We calculated the bulk modulus, band gap and volume per atom of 7 crystals that contain oxygen with LDA+U, using SIESTA. The results are collected in the table.

| crystal | bulk modulus (GPa) | band gap (eV) | volume per atom (Å³) |
|---|---|---|---|
| SnO2 (rutile) | 189.0 | 0.6 | 12.19 |
| SnSiO4 (Cmmm) | 248.2 | 2.0 | 9.85 |
| TiSnPb2O6 (Fm-3m) | 189.4 | 2.6 | 12.65 |
| TiSiO4 (F-43m) | 114.5 | 4.3 | 20.58 |
| TiSiO4 (Cmmm) | 269.2 | 1.3 | 9.02 |
| VCrCl2O2 (Pmm2) | 52.8 | 0.8 | 15.58 |
| TiO2 (rutile) | 244.2 | 2.1 | 10.35 |

Crystals with a higher bulk modulus mostly had a smaller volume per atom, though not in every case. Comparing TiSnPb2O6 with SnO2 gave an exception. TiSnPb2O6 had a higher bulk modulus, 189.4 GPa against 189.0 GPa, and still a volume per atom that was larger, 12.65 Å³ against 12.19 Å³. The bulk modulus was highest for TiSiO4 (Cmmm) (269.2 GPa) and lowest for VCrCl2O2 (52.8 GPa).